Point defects in crystals that contain oxygen and their density of states near the Fermi level and maximum atomic spin moment

For 7 point defects in crystals that contain oxygen, the density of states near the Fermi level and maximum atomic spin moment were calculated with r2SCAN, using VASP 6.6.1, and the results are collected in the following table.

| crystal | crystal structure | defect | DOS within 0.4 eV of the Fermi level (states/eV per atom) | max. spin moment of an atom (μB) |
|---|---|---|---|---|
| FeCO3 | R-3c | 25% B | 0.499 | 3.917 |
| CrAg2O2 | P-3m1 | Ag-on-Cr antisite, cell of 35 atoms | 0.271 | 2.634 |
| TaNb2VO8 | Cmm2 | O vacancy (site 4 of 4), cell of 23 atoms | 0.342 | 2.463 |
| NbV3O8 | Cmmm | O interstitial, cell of 25 atoms | 0.200 | 1.582 |
| VO2 | P4_2/mnm | S-doped, cell of 24 atoms | 0.236 | 1.354 |
| LaNiO3 | R-3c | Ca-doped, cell of 40 atoms | 0.110 | 0.928 |
| Sr2ZrRuO6 | I4/m | 16.7% F | 0.229 | 0.791 |

In general, a larger maximum atomic spin moment goes together with a higher density of states near the Fermi level. Compare the Ag-on-Cr antisite in CrAg2O2 with the O vacancy in TaNb2VO8. The maximum atomic spin moment is larger for the Ag-on-Cr antisite in CrAg2O2 (2.634 μB, against 2.463 μB), while the density of states near the Fermi level of the Ag-on-Cr antisite in CrAg2O2 is lower (0.271 states/eV per atom, against 0.342 states/eV per atom). The maximum atomic spin moment is largest for FeCO3 with 25% B, at 3.917 μB, and smallest for Sr2ZrRuO6 with 16.7% F, at 0.791 μB.